Calculated Young's modulus, Debye temperature, bulk modulus and minimum optical phonon frequency for crystals that contain molybdenum

Below are the Young's modulus, Debye temperature, bulk modulus and minimum optical phonon frequency of 12 crystals that contain molybdenum. None of these numbers are measured. They come from SevenNet-l3i5 calculations done in SevenNet.

\begin{tabular}{lrrrr}
\hline
crystal & Young's modulus (GPa) & elastic Debye temperature (K) & bulk modulus (GPa) & min. optical phonon at Γ (cm⁻¹) \\
\hline
TiNbMo2 (P2/m) & 82.4 & 247.1 & 177.83 & 105 \\
V3Mo (P4/mmm) & 121.1 & 339.6 & 189.06 & 117 \\
NbMo3 (P2/m) & 127.9 & 287.9 & 248.25 & 120 \\
WMo3 (P2/m) & 151.3 & 280.5 & 279.95 & 109 \\
NbCo6Mo (P-6m2) & 155.5 & 357.8 & 243.76 & 86 \\
Ga3WMo2O12 (C2/m) & 199.4 & 512.2 & 178.62 & -84 \\
Zr2MoN3 (Immm) & 245.8 & 512.6 & 256.87 & -127 \\
CoNiIrMo (Pmmm) & 247.8 & 378.6 & 264.27 & 57 \\
HfV2MoN4 (P2/m) & 269.6 & 521.0 & 258.10 & -161 \\
W2MoO9 (P-3m1) & 284.4 & 595.0 & 212.68 & -197 \\
VMo2N3 (R32) & 304.6 & 586.3 & 321.34 & 61 \\
TiMo3N4 (P2/m) & 315.4 & 592.7 & 308.46 & -108 \\
\hline
\end{tabular}

Crystals with a higher minimum optical phonon frequency tend to have a lower Debye temperature, though this is a tendency rather than a strict rule. V3Mo and TiNbMo2 are a case where the trend breaks. Although V3Mo has the higher minimum optical phonon frequency, at 117 cm⁻¹ versus 105 cm⁻¹, its Debye temperature is higher, at 339.6 K versus 247.1 K. Looking at the minimum optical phonon frequency, the range runs from -197 cm⁻¹ for W2MoO9 up to 120 cm⁻¹ for NbMo3. Splitting the table helps here: the 3 crystals that contain niobium average 104 cm⁻¹ in minimum optical phonon frequency, the others -37 cm⁻¹. Any negative phonon frequency in the table corresponds to an imaginary frequency, which means this form of the structure is not stable.